Films with (001) faces and their calculated electron affinity and mean nearest-neighbour distance

Calculations with r2SCAN in VASP provide the electron affinity and mean nearest-neighbour distance of the 10 films with (001) faces compiled below.

```
crystal       crystal structure                    film  electron affinity (eV)  mean nearest-neighbour distance (Å)
CsI3(001)                  Pnma                   5.2 Å                   3.921                                3.162
YbTe(001)             rock salt                  12.5 Å                   2.914                                3.112
SnSe(001)             rock salt                  12.0 Å                   3.421                                2.715
PbF2(001)                  Pnma                  15.3 Å                   1.669                                2.397
InN(001)              rock salt                  18.6 Å                   4.284                                2.323
MgO(001)                      –  8 Å, Mg at the surface                   1.197                                2.089
Sc2AlN3(001)               C2/m                  17.7 Å                   2.646                                2.085
CaZnF4(001)              I4_1/a                  11.0 Å                   2.879                                1.982
ZnF2(001)                rutile                   4.7 Å                   3.474                                1.882
SiO2(001)              P4_12_12                   8.9 Å                   4.035                                1.583
```

The electron affinity of InN(001), 4.284 eV, is the largest electron affinity in the set. At the other end lies MgO(001), with 1.197 eV. Sorting the crystals by electron affinity does not produce any clear ordering in mean nearest-neighbour distance. With almost equal electron affinity, 2.914 eV for YbTe(001) and 2.879 eV for CaZnF4(001), the two crystals still differ markedly in mean nearest-neighbour distance, at 3.112 Å and 1.982 Å.